Here you find 16 crystals of three elements with their refractive index at 193 nm and formation energy, each calculated with r2SCAN in VASP 6.6.1.

\begin{tabular}{lrr}
\hline
crystal & refractive index at 193 nm & formation energy (eV/atom) \\
\hline
CaNbO3 (R-3c) & 2.0 & -3.085 \\
Ta2MoO8 (Cmm2) & 1.9 & -2.726 \\
RbCdF3 (cubic perovskite) & 1.8 & -2.715 \\
LaTeO (Cmce) & 2.0 & -2.642 \\
LiVO3 (R-3) & 2.9 & -2.571 \\
VTlF8 (Amm2) & 1.5 & -2.515 \\
Ba3PbO4 (Amm2) & 1.7 & -2.455 \\
Zn2SiO4 (I-42d) & 2.0 & -2.276 \\
GeSiO3 (cubic perovskite) & 2.0 & -1.822 \\
ZnGeO3 (R-3) & 2.3 & -1.794 \\
MgAs2P2 (P2\_1/c) & 1.9 & -0.320 \\
Mg7CdSi4 (P-43m) & 0.5 & -0.158 \\
Al3GaC3 (Pm) & 2.4 & -0.104 \\
Mo3SiGe5 (C2) & 2.2 & -0.104 \\
Si3Sn3P8 (Pm) & 1.5 & 0.111 \\
NbCo2Ag (Pm-3m) & 1.2 & 0.250 \\
\hline
\end{tabular}

LiVO3 has the highest refractive index at 193 nm in the table, 2.9, and Mg7CdSi4 has the lowest, 0.5. This set of crystals shows no clear link between refractive index at 193 nm and formation energy. The 8 crystals that contain oxygen have a mean refractive index at 193 nm of 2.1. The others average 1.6.